## Crystals that contain gallium: volume per atom and band gap

Calculated volume per atom and band gap of 14 crystals that contain gallium. Method WC, program SIESTA.

```
crystal	structure	volume per atom (Å³)	band gap (eV)
CsGaSO	Pmm2	23.2	0.00
LiGa3Tl3Bi	P4mm	24.0	0.00
Ga2SbAs	P3m1	26.2	0.00
Al2Ga3InAs6	P3m1	24.1	0.24
AlGa2As3	Cm	23.2	0.68
GaInO3	R3c	11.2	1.45
Ga3InO6	Cm	11.6	1.63
Ga2O3	C2/m	10.7	1.99
AlGa2InO6	R3	10.2	2.42
AlGa3O6	Cm	10.4	2.43
GaInBi2O6	R3	13.4	2.90
KNaGa2O4	C2/m	11.5	2.94
LuGaO3	C2/m	12.1	3.04
Al3GaO6	R3	9.0	4.54
```

On the whole, the larger the band gap, the smaller the volume per atom. An exception is GaInBi2O6: its band gap is larger than that of GaInO3 (2.90 eV against 1.45 eV), yet its volume per atom is larger (13.4 Å³ against 11.2 Å³). 10 crystals contain oxygen. Their mean volume per atom is 12.3 Å³, that of the others 24.4 Å³.